Calculations with LDA in VASP 6.6.1 give the surface energy, mean nearest-neighbour distance and work function for the 10 films with (110) faces in the table below.

```
crystal	crystal structure	film	surface energy (J/m²)	mean nearest-neighbour distance (Å)	work function (eV)
Li(110)	fcc	7.6 Å	0.6	2.98	3.1
CeTe(110)	CsCl type	5.3 Å	0.7	3.20	3.1
MgAg(110)	CsCl type	4.6 Å	1.0	2.77	4.0
AlNi(110)	CsCl type	6.0 Å	1.9	2.41	5.0
MoSiGe(110)	I4mm	4.6 Å	2.2	2.50	4.5
AlIr(110)	CsCl type	4.2 Å	2.5	2.57	5.2
WSi2(110)	I4/mmm	4.5 Å	2.6	2.52	4.6
TaC(110)	zinc blende	11.8 Å	2.6	2.04	4.4
Fe(110)	bcc	13.6 Å	3.1	2.37	5.2
Mo(110)	bcc	8.8 Å	3.3	2.63	4.9
```

In most of the table, the surface energy grows with the work function, so that a larger work function tends to come with a higher surface energy. AlNi(110) and TaC(110) go against this. Although AlNi(110) has the larger work function of the two (5.0 eV and 4.4 eV), its surface energy of 1.9 J/m² is lower than the 2.6 J/m² of TaC(110).